### Results for films that contain phosphorus: mean nearest-neighbour distance and surface energy

The following table holds the mean nearest-neighbour distance and surface energy of 10 films that contain phosphorus. All values come from calculations with MACE-MPA-0 in MACE.

| crystal | crystal structure | film | mean nearest-neighbour distance (Å) | surface energy (J/m²) |
|---|---|---|---|---|
| CuP2(001) | P2_1/c | 3.5 Å | 2.2042 | 0.652 |
| CoPtW2P2(100) | Pmn2_1 | 5.9 Å | 2.3248 | 1.629 |
| WP(100) | Pnma | 8.5 Å | 2.4654 | 2.358 |
| CoP(001) | Pnma | 8.2 Å | 2.1871 | 1.647 |
| Mo2AsP(100) | Pmn2_1 | 9.9 Å | 2.4390 | 1.792 |
| AlIn4SbP4(010) | Cm | 6.3 Å | 2.5009 | 0.532 |
| MnP4(010) | P-1 | 21.7 Å | 2.2033 | 0.764 |
| In6PN5(10-10) | P31m | 10.9 Å | 2.1715 | 1.110 |
| TaNbAsP(010) | Imm2 | 8.5 Å | 2.5270 | 2.157 |
| Li2AuP(0001) | P6_3/mmc | 15.5 Å | 2.5377 | 0.420 |

Li2AuP(0001) has the largest mean nearest-neighbour distance in the table (2.5377 Å), and In6PN5(10-10) has the smallest mean nearest-neighbour distance (2.1715 Å). In this table the surface energy and the mean nearest-neighbour distance show no clear relation.